For each of 8 films with (010) faces, electron affinity, band gap and ionisation energy are given. These were obtained with PBEsol, run in VASP 6.6.1. Structures were relaxed beforehand with r2SCAN, not with the method used here.

| crystal | crystal structure | film | electron affinity (eV) | band gap (eV) | ionisation energy (eV) |
|---|---|---|---|---|---|
| Sc2InN3(010) | Immm | 9.2 Å | 3.0 | 1.1 | 4.1 |
| Al2GaAs3(010) | Imm2 | 18.3 Å | 4.3 | 0.9 | 5.2 |
| AlBN2(010) | Pmc2_1 | 10.1 Å | 3.1 | 2.2 | 5.3 |
| HfTiS4(010) | Pc | 18.6 Å | 5.4 | 0.6 | 6.0 |
| Al6SbAs3P2(010) | Cm | 6.1 Å | 4.5 | 0.9 | 5.3 |
| Pb5Se2S3(010) | Immm | 6.1 Å | 3.1 | 1.4 | 4.5 |
| CaCl2(010) | Pnnm | 6.5 Å | 2.4 | 5.3 | 7.7 |
| B4PN3(010) | Cm | 6.8 Å | 4.6 | 1.1 | 5.7 |

- The band gap ranges from 0.6 eV for HfTiS4(010) to 5.3 eV for CaCl2(010).
- A tendency is seen: as the band gap rises, the electron affinity mostly falls.
- Compare B4PN3(010) (band gap 1.1 eV, electron affinity 4.6 eV) with Al2GaAs3(010) (band gap 0.9 eV, electron affinity 4.3 eV). B4PN3(010) has the larger band gap, yet the larger electron affinity.